All entries in the table come from MACE-MPA-0+D3(BJ) calculations in MACE 0.3.16 and give the volume per atom and density of 12 crystals that contain oxygen.

```
crystal	volume per atom (Å³)	density (g/cm³)
ZrHfO4 (I-4m2)	14.425	6.402
LaY2AlO6 (Cm)	13.691	5.333
Cu4P2O9 (P-1)	11.551	4.410
Sr2ZrHfO6 (P4/mmm)	14.262	6.298
Ca3Mn2O7 (Cmcm)	11.403	4.151
Mg2Zn3Cd3O8 (Pm)	13.615	5.412
ZrSnPb2O6 (Amm2)	14.447	8.279
Na2TeO3 (P321)	14.983	4.093
PbGeO3 (Cmcm)	12.541	8.681
Mg3CdO4 (P-43m)	12.928	4.003
Ge2N2O (Cmc2_1)	13.775	4.563
AlInO3 (R-3c)	10.038	6.280
```

The values of density scatter without a clear dependence on volume per atom. In g/cm³, density is 1.6605 times the mean atomic mass in u divided by the volume per atom in Å³. A mean density of 6.993 g/cm³ holds for the 3 crystals that contain zirconium, compared with 5.214 g/cm³ for the remaining ones.